The table lists the elastic constant C44 and density of 16 elemental crystals, calculated with vdW-DF-cx in SIESTA 5.4.2.

<table>
<tr><th>crystal</th><th>structure</th><th>C44 (GPa)</th><th>density (g/cm³)</th></tr>
<tr><td>Si</td><td>P6_3/mmc</td><td>44.6</td><td>2.3</td></tr>
<tr><td>Al</td><td>fcc</td><td>34.6</td><td>2.7</td></tr>
<tr><td>Si</td><td>Pm-3m</td><td>12.1</td><td>2.8</td></tr>
<tr><td>S</td><td>Pm-3m</td><td>9.9</td><td>3.1</td></tr>
<tr><td>Ti</td><td>fcc</td><td>63.6</td><td>4.7</td></tr>
<tr><td>Ti</td><td>bcc</td><td>44.9</td><td>4.7</td></tr>
<tr><td>Sn</td><td>P6_3/mmc</td><td>17.0</td><td>5.5</td></tr>
<tr><td>Sn</td><td>Pm-3m</td><td>4.5</td><td>6.8</td></tr>
<tr><td>In</td><td>bcc</td><td>8.7</td><td>7.1</td></tr>
<tr><td>Cu</td><td>fcc</td><td>104.5</td><td>9.2</td></tr>
<tr><td>Co</td><td>fcc</td><td>169.3</td><td>9.3</td></tr>
<tr><td>Ag</td><td>bcc</td><td>72.9</td><td>10.4</td></tr>
<tr><td>Au</td><td>bcc</td><td>76.5</td><td>18.7</td></tr>
<tr><td>Au</td><td>fcc</td><td>63.8</td><td>19.0</td></tr>
<tr><td>W</td><td>bcc</td><td>155.6</td><td>19.2</td></tr>
<tr><td>Ir</td><td>fcc</td><td>275.7</td><td>22.5</td></tr>
</table>

Ir has the highest elastic constant C44 in the table (275.7 GPa), and Sn (Pm-3m) has the lowest (4.5 GPa). Crystals with a higher elastic constant C44 mostly have a higher density. Si (P6_3/mmc) runs against this: its elastic constant C44 is higher than that of Sn (Pm-3m) (44.6 GPa against 4.5 GPa), but its density is lower (2.3 g/cm³ against 6.8 g/cm³). Ti (fcc) (63.6 GPa) and Au (fcc) (63.8 GPa) nearly match in elastic constant C44. In density they differ clearly, 4.7 g/cm³ against 19.0 g/cm³.